Crystals of space group Cm that contain selenium: calculated density and formation energy

Using VASP at the rVV10 level, I obtained the density and formation energy for 8 crystals of space group Cm that contain selenium, as tabulated below.

```
crystal      density (g/cm³)  formation energy (eV/atom)
ZrSeS                   4.53                     -1.5000
TiSn2TeSeS4             4.54                     -0.6021
Ge7SnSe8                5.11                     -0.2867
Hf2SeS3                 6.26                     -1.5972
GeSnPb6Se8              6.78                     -0.3394
W4TeSe7                 8.82                     -0.3796
W4Te5Se3                8.94                     -0.1301
W2Te3Se                 8.98                     -0.0717
```

A higher density mostly goes along with a higher formation energy in this set. An exception: Hf2SeS3 has a higher density than TiSn2TeSeS4 (6.26 g/cm³ against 4.54 g/cm³), yet its formation energy of -1.5972 eV/atom is lower than the -0.6021 eV/atom of TiSn2TeSeS4. The tendency fails as well for W4TeSe7 against Ge7SnSe8: the density is higher for W4TeSe7 (8.82 g/cm³ vs. 5.11 g/cm³), but the formation energy of W4TeSe7 is lower (-0.3796 eV/atom vs. -0.2867 eV/atom).